## Results for crystals of three elements: band gaps

The following table gives calculated values for 8 crystals of three elements: the band gaps, obtained with HSEsol in the unnamed plane-wave code. The geometry of each crystal was taken from a previous relaxation with PBE+D3(BJ). The mean atomic mass in the table is fixed by the formula of each crystal, so no calculation is needed for it.

```
crystal,band gap (eV),mean atomic mass (u)
LiTa2O5 (Pmmn),0.0,56.1
W2Te3Se (P-6m2),0.6,138.2
InCuCl4 (P2/m),2.0,53.4
GaCuCl4 (P2/m),2.3,45.8
La2I3Cl3 (Amm2),2.7,95.6
YCuCl4 (P2/m),2.8,49.0
Nb2Mo2O11 (R-3m),3.4,36.9
AlCuCl4 (P2/m),3.5,38.7
```

Of the crystals in the table, AlCuCl4 has the largest band gap (3.5 eV) and LiTa2O5 has the smallest band gap (0.0 eV). On the whole, the mean atomic mass and the band gap move in opposite directions: where the mean atomic mass is higher, the band gap is mostly smaller. The trend does not hold for La2I3Cl3 and InCuCl4. Although La2I3Cl3 has the higher mean atomic mass, 95.6 u compared with 53.4 u, its band gap of 2.7 eV is larger than that of InCuCl4, 2.0 eV. Consider AlCuCl4 3.5 eV, GaCuCl4 2.3 eV, InCuCl4 2.0 eV. Replacing one element with the next one down its group lowers the band gap at every step.